### A look at elastic constant C12, elastic constant C11 and longitudinal speed of sound in crystals of space group I4mm

Here 14 crystals of space group I4mm are set side by side by their elastic constant C12, elastic constant C11 and longitudinal speed of sound. Every value was computed with PBEsol using VASP.

| crystal | C12 (GPa) | C11 (GPa) | longitudinal speed of sound (km/s) |
|---|---|---|---|
| ZrTiNbN3 | 275.2 | 493.36 | 8.342 |
| Nb2V2Si4As3P | 47.6 | 367.07 | 7.143 |
| ZrHf2C2N | 159.2 | 514.86 | 6.882 |
| LuScInN3 | 79.6 | 372.06 | 6.497 |
| HfTaWC3 | 273.4 | 581.66 | 6.447 |
| HfTiN2O | 159.1 | 210.05 | 6.270 |
| AlCoCu | 138.8 | 238.24 | 6.258 |
| Al2NiAgRu | 121.6 | 264.70 | 5.891 |
| TiAlAg | 79.0 | 195.37 | 5.685 |
| LaIrSi3 | 74.0 | 228.65 | 5.440 |
| AlCoAg | 107.3 | 223.93 | 5.407 |
| AlCu2Ag2 | 111.1 | 154.49 | 4.554 |
| BaCa3Sb2O | 30.3 | 91.87 | 4.151 |
| BaSr3Sb2O | 24.6 | 84.99 | 3.858 |

As a rule, crystals with a higher longitudinal speed of sound here also have a higher elastic constant C11, though the pattern is not without exceptions. Nb2V2Si4As3P and HfTaWC3 go against the tendency: Nb2V2Si4As3P has the higher longitudinal speed of sound of the two (7.143 km/s against 6.447 km/s), while its elastic constant C11 is lower (367.07 GPa against 581.66 GPa).